**A table of crystals of space group P4/mmm: mean nearest-neighbour distance and elastic constant C44**

What follows is a set of 9 crystals of space group P4/mmm, with the mean nearest-neighbour distance and elastic constant C44 of each worked out by calculation with PBE in CP2K 2026.2.

```
crystal    mean nearest-neighbour distance (Å)  C44 (GPa)
LaSc2S4I                                 2.616          6
LaSc2S4Cl                                2.558          7
ZrZn2In                                  2.967         62
LaSc2S4Br                                2.590          7
Al2CuRu                                  2.588        100
TaCo2Ru                                  2.636        174
YSc2InN4                                 2.341        132
SnPb3S4                                  2.981         19
Al2CoCu                                  2.503        116
```

Knowing the elastic constant C44 of a crystal in this table tells one little about its mean nearest-neighbour distance. TaCo2Ru has the highest elastic constant C44 in the table, 174 GPa, and LaSc2S4I the lowest elastic constant C44, 6 GPa. The 4 crystals that contain sulfur have a mean elastic constant C44 of 10 GPa, against 117 GPa for the rest.